## Comparison of density of states near the Fermi level, surface energy and net spin moment per atom across films with (001) faces

Below are the density of states near the Fermi level, surface energy and net spin moment per atom of 14 films with (001) faces. Every value was computed with PBEsol using FLEUR.

```
crystal     crystal structure    film  DOS within 0.2 eV of the Fermi level (states/eV per atom)  surface energy (J/m²)  net moment per atom (μB)
FeB(001)                 Cmcm   8.9 Å                                                        0.8                  3.473                     0.656
Fe2Si(001)             I4/mmm  13.2 Å                                                        0.9                  3.189                     0.954
Co4Ni(001)               C2/m  10.5 Å                                                        1.3                  3.128                     1.485
Co(001)                   fcc  10.4 Å                                                        1.1                  2.974                     1.682
V(001)                    bcc   5.9 Å                                                        1.6                  2.911                     0.335
CoNi(001)               Fd-3m   3.5 Å                                                        1.3                  2.765                     1.279
Ni(001)                   fcc  12.1 Å                                                        1.7                  2.663                     0.651
FeNi2(001)               P2/m  18.1 Å                                                        1.0                  2.506                     1.326
MnP(001)                 Pnma  11.6 Å                                                        0.7                  2.466                     0.782
Co2Cu(001)               P2/m  18.2 Å                                                        1.1                  1.983                     1.102
CoCu2(001)             I4/mmm  16.5 Å                                                        0.9                  1.888                     0.541
CrSb2(001)               Pnnm   7.9 Å                                                        0.7                  0.988                     1.041
ErP(001)            rock salt   5.6 Å                                                        8.5                  0.847                     1.397
MnO(001)            rock salt  10.8 Å                                                        0.4                  0.655                     2.347
```

MnO(001) has the largest net spin moment per atom in the table, at 2.347 μB, while V(001) has the smallest net spin moment per atom, at 0.335 μB. We see no consistent pattern between the net spin moment per atom and the surface energy among these entries.